## Reading a table of films that contain sulfur: mean nearest-neighbour distance, density of states near the Fermi level and surface energy

We begin with a table of 8 films that contain sulfur, giving the mean nearest-neighbour distance, density of states near the Fermi level and surface energy of each as calculated with PBEsol in the program Quantum ESPRESSO 7.5.

```
crystal         crystal structure    film  mean nearest-neighbour distance (Å)  DOS within 0.2 eV of the Fermi level (states/eV per atom)  surface energy (J/m²)
TiS(10-10)              NiAs type   8.3 Å                               2.3757                                                      1.131                  1.357
NbVS4(010)                   Cmmm   4.1 Å                               2.3248                                                      1.252                  0.736
NiS(11-20)                    R3m  14.1 Å                               2.1946                                                      0.421                  0.807
VS2(100)                   rutile   8.5 Å                               2.2413                                                      0.923                  0.567
CoSbS(100)                 Pmn2_1   7.2 Å                               2.2143                                                      0.730                  1.274
Pd4S(100)                 P-42_1c   7.7 Å                               2.2743                                                      0.649                  1.589
LiNiSeS(11-20)               P3m1   6.9 Å                               2.2718                                                      0.516                  0.672
Nb2CS(11-20)             P6_3/mmc   8.2 Å                               2.2336                                                      0.536                  2.212
```

The mean nearest-neighbour distance and the density of states near the Fermi level broadly rise together: the crystals with a larger mean nearest-neighbour distance are, for the most part, those with a higher density of states near the Fermi level. Compare LiNiSeS(11-20) with CoSbS(100): LiNiSeS(11-20) has the larger mean nearest-neighbour distance, 2.2718 Å as against 2.2143 Å, and yet its density of states near the Fermi level (0.516 states/eV per atom) is lower than that of CoSbS(100) (0.730 states/eV per atom). Comparing Pd4S(100) with VS2(100) gives another exception. Although Pd4S(100) has the larger mean nearest-neighbour distance, at 2.2743 Å against 2.2413 Å, its density of states near the Fermi level of 0.649 states/eV per atom is lower than the 0.923 states/eV per atom found for VS2(100). Looking down the density of states near the Fermi level column, the values run from 0.421 states/eV per atom for NiS(11-20) up to 1.252 states/eV per atom for NbVS4(010).